Crystals of space group P-6m2 that contain arsenic: transverse speed of sound and lattice parameter c

What this table holds is the transverse speed of sound and lattice parameter c of 8 crystals of space group P-6m2 that contain arsenic. None of it is measured: every value comes from LDA calculations run in GPAW 26.7.0.

\begin{tabular}{lrr}
\hline
crystal & transverse speed of sound (km/s) & c (Å) \\
\hline
Y4AsPS3 & 2.8 & 3.751 \\
Y4As2S3 & 2.7 & 3.781 \\
CaLiAs & 3.1 & 3.986 \\
SrLiAs & 2.7 & 4.227 \\
BaNaAs & 1.8 & 4.442 \\
BaLiAs & 2.3 & 4.482 \\
BaAgAs & 2.2 & 4.514 \\
BaPdAs & 2.0 & 4.670 \\
\hline
\end{tabular}

On the whole, the higher the transverse speed of sound, the smaller the lattice parameter c, as a rule rather than without fail. Compare BaAgAs with BaNaAs. The transverse speed of sound is higher for BaAgAs (2.2 km/s against 1.8 km/s), but the lattice parameter c of BaAgAs is larger (4.514 Å against 4.442 Å).

The 4 crystals that contain barium have a mean transverse speed of sound of 2.1 km/s, while the others average 2.8 km/s. CaLiAs comes out with the highest transverse speed of sound in the table, 3.1 km/s, while BaNaAs has the lowest, 1.8 km/s. In CaLiAs 3.1 km/s, SrLiAs 2.7 km/s, BaLiAs 2.3 km/s, one element steps down its group while the rest stay put, and each step lowers the transverse speed of sound.